Listed are 20 crystals that contain gallium together with their band gaps. The values were calculated in GPAW 26.7.0 with revPBE. The structural parameters on which these values rest were obtained in an earlier relaxation with PBEsol. While the other quantities are calculated, the mean atomic mass is fixed by the chemical formula.

| crystal | structure | band gap (eV) | mean atomic mass (u) |
|---|---|---|---|
| GaBi | zinc blende | 0.000 | 139.35 |
| Ga10SbAs2P7 | Pm | 0.693 | 59.28 |
| Ba2TaGaN4 | P4mm | 0.775 | 72.67 |
| GaInSb2 | P3m1 | 0.000 | 107.02 |
| AlGa2N3 | Cc | 2.617 | 34.74 |
| SrZrGa2O6 | R32 | 3.247 | 41.43 |
| AlGa2Sb2As | P3m1 | 0.314 | 80.81 |
| Ga4Mo | Immm | 0.000 | 74.97 |
| Ga2InN3 | P-3m1 | 0.586 | 49.38 |
| MgScGa3CdO8 | R3m | 2.498 | 37.06 |
| Ga4SbAs2P | P-42m | 0.301 | 72.68 |
| GaCo3Cu4 | P3m1 | 0.000 | 62.59 |
| GaInAs2 | P3m1 | 0.000 | 83.60 |
| Al2GaP3 | P3m1 | 1.651 | 36.10 |
| V2AlGaSe8 | C2 | 0.170 | 69.20 |
| ScGaBi2O6 | R3 | 3.102 | 62.86 |
| Sr2TaGaN4 | P4mm | 0.908 | 60.24 |
| Y6AlGaN8 | P3m1 | 1.209 | 46.39 |
| AlGaIn2N4 | I-4 | 1.035 | 47.80 |
| GaP | zinc blende | 1.720 | 50.35 |

Crystals with a higher mean atomic mass tend, on the whole, to have a smaller band gap. An exception is ScGaBi2O6 compared with AlGaIn2N4: its mean atomic mass is higher, 62.86 u against 47.80 u, yet its band gap, 3.102 eV, is larger than the 1.035 eV of AlGaIn2N4.